We calculated the band gap, lattice parameter a and formation energy of 17 crystals of space group R3 with HSE06, using the unnamed code, and list them in the following table.

```json
[
  {"crystal": "Ru8SiGe7", "band gap (eV)": 0.619, "a (Å)": 6.816, "formation energy (eV/atom)": -0.504},
  {"crystal": "Mg2GeSnSe6", "band gap (eV)": 0.683, "a (Å)": 6.680, "formation energy (eV/atom)": -0.637},
  {"crystal": "Mg2HfGeSe6", "band gap (eV)": 0.655, "a (Å)": 6.679, "formation energy (eV/atom)": -0.963},
  {"crystal": "Ru4Si3Ge", "band gap (eV)": 0.689, "a (Å)": 6.648, "formation energy (eV/atom)": -0.751},
  {"crystal": "Mg2TiGeSe6", "band gap (eV)": 0.432, "a (Å)": 6.564, "formation energy (eV/atom)": -0.893},
  {"crystal": "Mg2GeSnS6", "band gap (eV)": 2.083, "a (Å)": 6.318, "formation energy (eV/atom)": -0.765},
  {"crystal": "Y3InO6", "band gap (eV)": 5.281, "a (Å)": 5.695, "formation energy (eV/atom)": -3.154},
  {"crystal": "YIn3O6", "band gap (eV)": 3.562, "a (Å)": 5.556, "formation energy (eV/atom)": -2.115},
  {"crystal": "LiNb2AgO6", "band gap (eV)": 3.812, "a (Å)": 5.384, "formation energy (eV/atom)": -2.277},
  {"crystal": "LiTa2AgO6", "band gap (eV)": 3.987, "a (Å)": 5.381, "formation energy (eV/atom)": -2.421},
  {"crystal": "LiTaNbAgO6", "band gap (eV)": 3.847, "a (Å)": 5.373, "formation energy (eV/atom)": -2.346},
  {"crystal": "HfZn2SnO6", "band gap (eV)": 4.258, "a (Å)": 5.313, "formation energy (eV/atom)": -2.105},
  {"crystal": "TiZn2SnO6", "band gap (eV)": 4.466, "a (Å)": 5.188, "formation energy (eV/atom)": -2.026},
  {"crystal": "Mg2HfTiO6", "band gap (eV)": 5.617, "a (Å)": 5.179, "formation energy (eV/atom)": -3.170},
  {"crystal": "Mg2GeSnO6", "band gap (eV)": 5.121, "a (Å)": 5.107, "formation energy (eV/atom)": -2.154},
  {"crystal": "Zn4SiGe3O12", "band gap (eV)": 4.138, "a (Å)": 4.968, "formation energy (eV/atom)": -1.706},
  {"crystal": "Zn4Si3GeO12", "band gap (eV)": 5.223, "a (Å)": 4.882, "formation energy (eV/atom)": -1.993}
]
```

- Ru8SiGe7 has the highest formation energy (-0.504 eV/atom) and Mg2HfTiO6 the lowest formation energy (-3.170 eV/atom).
- The formation energy is usually lower where the band gap is larger.
- The trend does not hold for Zn4Si3GeO12 and LiTaNbAgO6, among others: Zn4Si3GeO12 has the larger band gap of the two (5.223 eV against 3.847 eV) but a higher formation energy (-1.993 eV/atom against -2.346 eV/atom).
- The mean formation energy is -2.315 eV/atom among the 11 crystals that contain oxygen and -0.752 eV/atom among the rest.